### Table: elastic constant C44, elastic constant C11, Debye temperature and shear modulus of crystals that contain nickel

For 10 crystals that contain nickel, the table lists elastic constant C44, elastic constant C11, Debye temperature and shear modulus. These are calculated values, obtained with PET-OMat-S in UPET 0.3.1.

```
crystal               C44 (GPa)  C11 (GPa)  elastic Debye temperature (K)  shear modulus (GPa)
NiPdGe2 (Pmm2)             52.0      132.5                            281                 36.8
MnCoNiPt (P4/mmm)         120.1      250.0                            388                 90.0
V2NiPdSi2 (R3m)             9.1      176.7                            244                 18.8
CoNi3 (I4/mmm)            134.9      269.4                            491                 96.9
Cs4MnNi3F12 (R-3m)         20.2       76.9                            282                 23.1
Ni3Ag4Rh (R3m)             37.1      223.9                            296                 47.2
YNiBi (half-Heusler)       45.4      164.4                            284                 51.5
CrFeNiPt (P4mm)           127.3      363.6                            419                103.1
NiPtTe2 (P-3m1)            21.5      142.2                            193                 25.7
FeCoNi2Si8 (P4mm)          60.8      218.9                            457                 50.1
```

Of all the crystals here, CrFeNiPt has the highest shear modulus (103.1 GPa) and V2NiPdSi2 the lowest (18.8 GPa). The table suggests that the elastic constant C44 tends to be higher in crystals whose shear modulus is higher, at least as a rule. There are exceptions, such as Ni3Ag4Rh compared with NiPdGe2. The shear modulus is higher for Ni3Ag4Rh, at 47.2 GPa rather than 36.8 GPa, and yet the elastic constant C44 is lower, at 37.1 GPa rather than 52.0 GPa. The 3 crystals that contain cobalt have a mean shear modulus of 79.0 GPa, compared with 43.7 GPa for the rest.

Calculations of this kind can't tell us whether all of these crystals can actually be made, and some of them exist only on paper.